# Fermi velocity and lattice parameter b of crystals of space group Cmm2

Using the unnamed code with r2SCAN, we calculated the Fermi velocity and lattice parameter b of 8 crystals of space group Cmm2. The table summarises these values.

| crystal | mean Fermi velocity (×10⁵ m/s) | b (Å) |
|---|---|---|
| NbWMo2 | 7.2 | 4.5106 |
| TiTaW2 | 3.6 | 4.5674 |
| TaWMo2 | 7.2 | 4.5387 |
| TiVSiGe | 3.3 | 4.3944 |
| TaNbW2 | 5.9 | 4.6052 |
| HfTiSiGe | 4.0 | 4.7248 |
| TaNbMo2 | 6.1 | 4.6234 |
| TiNbSiGe | 4.5 | 4.6403 |

Knowing the lattice parameter b of a crystal here tells us little about its Fermi velocity.